All of the numbers in the following table come from calculations with PW91, run in SIESTA 5.4.2. They give the maximum atomic spin moment and density of states near the Fermi level of 6 crystals that contain strontium. The structures used here were not relaxed with the same method but had been relaxed beforehand with PBEsol.

| crystal | structure | max. spin moment of an atom (μB) | DOS within 0.2 eV of the Fermi level (states/eV per atom) |
|---|---|---|---|
| SrRu2SnO6 | Imm2 | 0.8 | 0.59 |
| SrFeO3 | cubic perovskite | 2.8 | 0.21 |
| Sr2HfRuO6 | I4/m | 1.4 | 0.26 |
| SrRu2PbO6 | Imm2 | 1.2 | 0.49 |
| BaSrRu2O6 | Imm2 | 1.2 | 0.41 |
| SrCaRu2O6 | Imm2 | 1.3 | 0.45 |

The density of states near the Fermi level and the maximum atomic spin moment generally move in opposite directions here: where the density of states near the Fermi level is higher, the maximum atomic spin moment is usually smaller. The comparison of SrCaRu2O6 with BaSrRu2O6 goes against the trend. Although SrCaRu2O6 has the higher density of states near the Fermi level of the two, 0.45 states/eV per atom rather than 0.41 states/eV per atom, its maximum atomic spin moment is larger: 1.3 μB against 1.2 μB. Reading down the column, we find that the maximum atomic spin moment is largest for SrFeO3, at 2.8 μB, and smallest for SrRu2SnO6, at 0.8 μB.